Mean nearest-neighbour distance, formation energy and density of states near the Fermi level for a set of crystals that contain tin

The data set covers 10 crystals that contain tin. For each of them it gives the mean nearest-neighbour distance, formation energy and density of states near the Fermi level, calculated with PBEsol using VASP.

```
crystal	structure	mean nearest-neighbour distance (Å)	formation energy (eV/atom)	DOS within 0.2 eV of the Fermi level (states/eV per atom)
SrSnBi2	I4/mmm	3.4219	-0.431	0.6
AuSn3	I4/mmm	3.1892	0.007	0.5
ZnAg6Sn	Pmm2	2.8418	-0.029	0.3
Zn3Ag3Sn2	Pmm2	2.7450	0.025	0.3
Ge2Sn3Pb	Imm2	2.6969	0.111	0.1
TiCo2Sn	Heusler	2.5997	-0.428	0.4
Ni3CuSn2Bi	Cm	2.5205	-0.071	0.5
Zn2Ni3Sn2	C2/m	2.4611	-0.154	0.5
Ge2Sn3C	Imm2	2.2531	0.365	0.1
BaIn2SnO6	P4/mmm	2.2258	-1.365	0.9
```

A higher density of states near the Fermi level usually comes with a lower formation energy in this table, with some exceptions. Not every pair follows this. AuSn3 has a higher density of states near the Fermi level than TiCo2Sn, 0.5 states/eV per atom against 0.4 states/eV per atom, yet its formation energy is higher: 0.007 eV/atom against -0.428 eV/atom.